## Crystals that contain magnesium: minimum direct gap and formation energy

The table lists minimum direct gap and formation energy for 15 crystals that contain magnesium. All values were calculated with LDA in CP2K.

| crystal | minimum direct gap (eV) | formation energy (eV/atom) |
|---|---|---|
| Mg2Ge (antifluorite) | 0.88 | -0.26 |
| Mg3P2 (Pn-3m) | 1.12 | -0.35 |
| MgGeAsP (I2_12_12_1) | 1.25 | -0.26 |
| MgZnTe2 (P-4m2) | 1.56 | -0.60 |
| MgZnO2 (Pmn2_1) | 1.63 | -2.17 |
| MgZnO2 (Cmmm) | 1.85 | -2.15 |
| Mg4Te3Se (Pmm2) | 1.90 | -0.90 |
| Mg2ZnCdS4 (I-42m) | 2.11 | -1.11 |
| MgZnO2 (Pmmn) | 2.20 | -2.20 |
| MgZrO3 (P4mm) | 2.27 | -3.03 |
| Mg3GeO4 (Cm) | 2.56 | -2.32 |
| Mg3ZnS4 (Cm) | 2.65 | -1.30 |
| MgScGaO4 (R3m) | 3.34 | -2.95 |
| Mg4ZnO5 (I4/mmm) | 3.72 | -2.60 |
| MgTiO3 (C2/m) | 3.93 | -3.14 |

In most cases, the formation energy is lower when the minimum direct gap is larger. This is a tendency, not a law. Not every crystal fits. Mg2ZnCdS4 has a larger minimum direct gap than MgZnO2 (Pmn2_1) (2.11 eV against 1.63 eV), but a higher formation energy (-1.11 eV/atom against -2.17 eV/atom). The 8 crystals that contain oxygen have a mean formation energy of -2.57 eV/atom. The others average -0.68 eV/atom.